### Results: defect formation energy and maximum gap near the Fermi level for point defects in crystals that contain oxygen

For 11 point defects in crystals that contain oxygen I calculated the defect formation energy and maximum gap near the Fermi level with PBEsol, using Quantum ESPRESSO 7.5. The results are in the table.

```
crystal    crystal structure                                                                          defect  defect formation energy (eV)  max. gap near the Fermi level (eV)
ZrHf2TiO8              P-42m                                       O vacancy (4-fold site), cell of 23 atoms                           5.8                                2.47
Ba3NbAlO7               I4mm                                       O vacancy (site 5 of 5), cell of 23 atoms                           5.4                                0.82
HfTi3O8                 Cmmm                                       O vacancy (site 3 of 3), cell of 23 atoms                           4.8                                2.52
Al2GaInO6                 Cm                               In-on-Al antisite (site 1 of 2), cell of 30 atoms                           4.4                                2.60
MgZn4CdO6               P2/m                                       O vacancy (site 3 of 4), cell of 23 atoms                           4.2                                0.32
NaInO2                  R-3m                                                    Na vacancy, cell of 27 atoms                           4.1                                2.12
SrMoSnO6                P312                                               Sn interstitial, cell of 28 atoms                           1.5                                1.26
LaYAl2O6                 R32                                              Y-on-La antisite, cell of 40 atoms                           0.0                                4.69
BaSrO2                  C2/m  Sr-on-Ba antisite, −3.6% biaxial strain in the (11-20) plane, cell of 36 atoms                          -0.6                                2.28
V2ZnO6                    C2                                              V-on-Zn antisite, cell of 36 atoms                          -1.8                                1.83
MgZnO2                P4/mmm   Mg-on-Zn antisite, −0.75% biaxial strain in the (001) plane, cell of 32 atoms                          -2.8                                1.88
```

I see no clear relation between defect formation energy and maximum gap near the Fermi level in this table. The Y-on-La antisite in LaYAl2O6 has the largest maximum gap near the Fermi level in the table, 4.69 eV, and the O vacancy in MgZn4CdO6 has the smallest maximum gap near the Fermi level, 0.32 eV. Mean maximum gap near the Fermi level: 1.34 eV for the 3 crystals that contain zinc, 2.35 eV for the others.